**Crystals of space group R-3m: densities of states near the Fermi level**

We look at 8 crystals of space group R-3m. Their densities of states near the Fermi level were calculated with optB88-vdW. The code was VASP. The atomic positions and cells were first relaxed with PBE. The mean atomic mass does not depend on the method. It follows from the formula.

| crystal | mean atomic mass (u) | DOS within 0.2 eV of the Fermi level (states/eV per atom) |
|---|---|---|
| GaCuTe2 | 97.12 | 0.64 |
| Hf3Ti2N5 | 70.12 | 0.41 |
| TaVSi2 | 72.02 | 0.83 |
| Cu3Pt2 | 116.16 | 0.48 |
| Ta2Co3Ag | 107.76 | 1.32 |
| TaVGe2 | 94.29 | 1.07 |
| NaNbO2 | 36.97 | 0.36 |
| TaVC2 | 63.98 | 0.43 |

Crystals with a higher density of states near the Fermi level mostly have a higher mean atomic mass as well. Compare TaVGe2 with Cu3Pt2. TaVGe2 has the higher density of states near the Fermi level: 1.07 states/eV per atom against 0.48 states/eV per atom. Its mean atomic mass is lower, though: 94.29 u against 116.16 u. The density of states near the Fermi level ranges from 0.36 states/eV per atom for NaNbO2 to 1.32 states/eV per atom for Ta2Co3Ag. Consider TaVC2 0.43 states/eV per atom, TaVSi2 0.83 states/eV per atom, TaVGe2 1.07 states/eV per atom. Here the density of states near the Fermi level increases with each step down the group. Group the crystals. 4 of them contain tantalum, with a mean density of states near the Fermi level of 0.91 states/eV per atom. The others give a mean of 0.47 states/eV per atom.